Point defects in crystals that contain silicon: outward shift of the neighbours, maximum shift of a host atom and maximum gap near the Fermi level

Values of outward shift of the neighbours, maximum shift of a host atom and maximum gap near the Fermi level were computed with PBE in GPAW for 7 point defects in crystals that contain silicon. They are listed below.

```
crystal,crystal structure,defect,mean outward shift of neighbours (Å),max. shift of a host atom (Å),max. gap near the Fermi level (eV)
Si3Ge5,Cm,"Si-on-Ge antisite (site 7 of 10), cell of 32 atoms",0.0,0.050,0.28
Si2Ge,C2/m,"Si-on-Ge antisite (next to 1 Ge and 3 Si), cell of 24 atoms",0.0,0.043,0.53
Si11Ge,Cm,"Ge-on-Si antisite (site 7 of 11), cell of 36 atoms",0.0,0.045,0.59
SiGe4SnN8,C2/m,"Si-on-Ge antisite (6-fold site), cell of 28 atoms",-0.1,0.076,1.22
TiSiC2,R3m,"Si-on-Ti antisite, cell of 28 atoms",-0.1,0.134,1.44
SiC,P6_3mc,"C-on-Si antisite (site 3 of 3), cell of 48 atoms",-0.2,0.220,1.94
Sc2Si2O7,C2/m,"O vacancy (site 3 of 3), cell of 32 atoms",-0.2,0.216,2.45
```

For most crystals in the table, a larger maximum gap near the Fermi level corresponds to a smaller outward shift of the neighbours. The maximum gap near the Fermi level is largest for the O vacancy in Sc2Si2O7 (2.45 eV) and smallest for the Si-on-Ge antisite in Si3Ge5 (0.28 eV). The mean maximum gap near the Fermi level is 0.66 eV for the 4 crystals that contain germanium and 1.94 eV for all other crystals in the table.